**Values of change in volume per atom and distance to the site's neighbours for point defects in crystals that contain silicon**

Here you'll find 12 point defects in crystals that contain silicon. For each, the change in volume per atom and distance to the site's neighbours were calculated with CHGNet 0.3.0 in the chgnet package.

| crystal | crystal structure | defect | change in volume (%) | mean distance to neighbours (Å) |
|---|---|---|---|---|
| SiGe5N8 | Pm | 10% Ce | 4.68 | 2.15 |
| Si7Sn | P-4m2 | B-doped, cell of 32 atoms | -2.77 | 2.11 |
| Sr3SiO | Imma | Sb-doped, cell of 40 atoms | 0.46 | 3.67 |
| FeCo2Si | Heusler | Pt-doped, cell of 32 atoms | 1.45 | 2.55 |
| Si2GeC | Pmn2_1 | 6.25% Al | 0.85 | 2.02 |
| ZrTiSi4 | P2_1/m | Sc-doped, cell of 24 atoms | -0.12 | 2.83 |
| SiGe | zinc blende | 12.5% As | -0.54 | 2.43 |
| MoSiGe | I4mm | 11.1% Cu | -0.60 | 2.68 |
| NbSi2BiO8 | I-4m2 | B-doped, cell of 36 atoms | -0.58 | 1.72 |
| CaSi2 | R-3m | Na-doped, cell of 24 atoms | -0.30 | 3.07 |
| FeSi | P2_13 | 25% Co | 0.04 | 2.54 |
| SiC | P6_3mc | 4.17% N | -0.15 | 1.92 |

In this table, the change in volume per atom and the distance to the site's neighbours don't seem to be related in any clear way.